Calculated with PET-MAD-S 1.6 in UPET, the lattice parameter a, bulk modulus and shear modulus of 12 crystals of space group Pm-3m that contain carbon are set out below. The mean atomic mass is not a calculated result but follows from the formula.

| crystal | a (Å) | bulk modulus (GPa) | shear modulus (GPa) | mean atomic mass (u) |
|---|---|---|---|---|
| NbW3C4 | 4.388 | 319.9 | 126 | 86.6 |
| TaMo3C4 | 4.391 | 297.6 | 92 | 64.6 |
| Nb3WC4 | 4.460 | 276.7 | 139 | 63.8 |
| Ti4C3N | 4.316 | 255.1 | 182 | 30.2 |
| Ta3VC4 | 4.402 | 254.3 | 153 | 80.2 |
| Ta3NbC4 | 4.467 | 252.1 | 138 | 85.5 |
| Hf4CN3 | 4.560 | 247.4 | 154 | 96.0 |
| Ti3TaC4 | 4.376 | 246.5 | 176 | 46.6 |
| Nb4C3N | 4.486 | 243.6 | 115 | 52.7 |
| Hf4C3N | 4.612 | 222.1 | 177 | 95.5 |
| Zr4C3N | 4.686 | 212.8 | 162 | 51.9 |
| La3YC | 5.332 | 35.8 | 19 | 103.5 |

The highest bulk modulus in the table belongs to NbW3C4, at 319.9 GPa, and the lowest to La3YC, at 35.8 GPa. Crystals with a larger lattice parameter a tend to have a lower bulk modulus. Compare Nb3WC4 with Ti3TaC4: the lattice parameter a is 4.460 Å for Nb3WC4 and 4.376 Å for Ti3TaC4, so larger for Nb3WC4, whereas the bulk modulus of Nb3WC4, 276.7 GPa, is higher than that of Ti3TaC4, 246.5 GPa. Replacing one element by the next in its group does not move the bulk modulus consistently one way: Ti4C3N 255.1 GPa, Zr4C3N 212.8 GPa, Hf4C3N 222.1 GPa.